# Band gap, mean nearest-neighbour distance, surface energy and work function of films that contain tellurium from calculation

All values of band gap, mean nearest-neighbour distance, surface energy and work function in the table refer to 10 films that contain tellurium and were computed with Quantum ESPRESSO 7.5 at the PBEsol level.

| crystal | crystal structure | film | band gap (eV) | mean nearest-neighbour distance (Å) | surface energy (J/m²) | work function (eV) |
|---|---|---|---|---|---|---|
| Cr2SbTe(11-20) | P-6m2 | 4.0 Å | 0.000 | 2.662 | 0.7 | 4.53 |
| Zr5Te4(110) | I4/m | 15.2 Å | 0.000 | 2.902 | 0.6 | 3.63 |
| MnFeTe2(10-10) | P-3m1 | 7.0 Å | 0.000 | 2.537 | 0.7 | 4.51 |
| NiTe(10-10) | NiAs type | 3.4 Å | 0.000 | 2.576 | 0.6 | 4.37 |
| IrTe2(010) | C2/m | 6.0 Å | 0.000 | 2.564 | 1.1 | 4.98 |
| Pb2TeS(11-20) | R-3m | 6.5 Å | 0.000 | 2.944 | 0.6 | 4.39 |
| LaTe(001) | rock salt | 12.8 Å | 0.000 | 3.154 | 0.5 | 2.97 |
| TlMo3Te3(0001) | P6_3/m | 6.8 Å | 0.000 | 2.762 | 0.9 | 4.35 |
| NiPtTe2(11-20) | R3m | 7.8 Å | 0.000 | 2.515 | 0.8 | 4.77 |
| HgTe(100) | I-4m2 | 11.8 Å | 0.000 | 2.995 | 0.2 | 4.53 |

A smaller mean nearest-neighbour distance is mostly found in crystals whose surface energy is higher. For TlMo3Te3(0001) and MnFeTe2(10-10) the tendency does not hold. With 0.9 J/m², the surface energy of TlMo3Te3(0001) is higher than the 0.7 J/m² of MnFeTe2(10-10), yet its mean nearest-neighbour distance, 2.762 Å, is larger than 2.537 Å. Another case of this kind is IrTe2(010), whose surface energy of 1.1 J/m² exceeds the 0.8 J/m² of NiPtTe2(11-20), yet whose mean nearest-neighbour distance of 2.564 Å is larger than the corresponding 2.515 Å. The surface energy ranges from 0.2 J/m² for HgTe(100) to 1.1 J/m² for IrTe2(010).